For 11 crystals of space group R3 we calculated the effective electron mass, band gap and effective hole mass with PBEsol, running GPAW, and the results are summarised below.

```
crystal       electron mass (mₑ)  band gap (eV)  hole mass (mₑ)
Sc2AlInSe6                 0.545          0.688             0.7
HfAl2SnO6                  0.787          2.648             1.3
Mg6TeSeS4                  0.233          2.566             0.7
Cu6Hg3As4S12               0.092          0.384             0.2
ScAl2BiO6                  0.609          2.898             1.5
Al2Te3                     0.288          0.680             0.4
TiZn2GeO6                  1.545          2.546             3.1
VZn2BO6                    1.527          2.232             2.1
MgHfZnSnO6                 0.327          3.097             2.5
Os4Si3Ge                   1.700          0.430             1.2
ZrSi5Ge2C4                 0.631          0.547             0.4
```

Of these crystals, MgHfZnSnO6 has the largest band gap, at 3.097 eV, whilst Cu6Hg3As4S12 has the smallest band gap, at 0.384 eV. In most cases a crystal with a larger effective hole mass also has a larger band gap. The tendency does not hold for TiZn2GeO6 against ScAl2BiO6: the effective hole mass is larger for TiZn2GeO6 (3.1 mₑ against 1.5 mₑ), whereas its band gap is smaller (2.546 eV against 2.898 eV). Of the crystals listed, 5 contain oxygen. Their mean band gap is 2.684 eV, compared with 0.882 eV for the rest. Bear in mind that some of these crystals exist only on paper, and calculations of this kind do not tell us which can be made.